# Crystals of space group P4/mmm: densities of states near the Fermi level

The numbers below are calculated, not measured: densities of states near the Fermi level for 13 crystals of space group P4/mmm, obtained with LDA in Elk 10.4.9. Before these calculations, the structures had been relaxed with a different method, PBE. The mean atomic mass column needs no calculation at all, since the formula fixes it.

```
crystal   DOS within 0.2 eV of the Fermi level (states/eV per atom)  mean atomic mass (u)
YPbPSe                                                         0.04                   102
YPbPS                                                          0.06                    90
MgSnS2                                                         0.07                    52
LiCuH2                                                         0.07                    18
MgSnSe2                                                        0.09                    75
YPbPO                                                          0.20                    86
NaInO                                                          0.22                    51
Cd2CuAg                                                        0.28                    99
Mg2CuAg                                                        0.30                    55
TaNbC2                                                         0.34                    74
SrPd2As2                                                       0.43                    90
Hf2SN                                                          0.52                   101
KPd2As2                                                        0.64                    80
```

If you compare the density of states near the Fermi level column with the mean atomic mass column, there is no clear pattern between them in this set. Among the 3 crystals that contain phosphorus, the mean density of states near the Fermi level is 0.10 states/eV per atom. The remaining crystals give 0.30 states/eV per atom.